Overview of band gaps in crystals of space group R3 that contain sulfur

The band gaps shown here for 6 crystals of space group R3 that contain sulfur come from PBE calculations run in CP2K 2026.2. Structures used here come from an earlier relaxation with r2SCAN. The column for mean atomic mass is derived from the formula alone. These results do not establish that all of the crystals can be made, and some exist only on paper.

```
crystal,mean atomic mass (u),band gap (eV)
Cr4Se3S3,54,0.25
Zn3Se2S,64,1.47
Ag6AsPS6,68,1.13
Zn5CdSe4S2,68,1.19
ZnCd5Se4S2,84,0.83
Cd3Se2S,88,0.70
```

- Of all entries, Zn3Se2S has the largest band gap, at 1.47 eV, and Cr4Se3S3 the smallest, at 0.25 eV.
- There is no clear link between mean atomic mass and band gap among these crystals.
- Averaged over the 3 crystals that contain zinc, the band gap is 1.16 eV. For the rest it is 0.69 eV.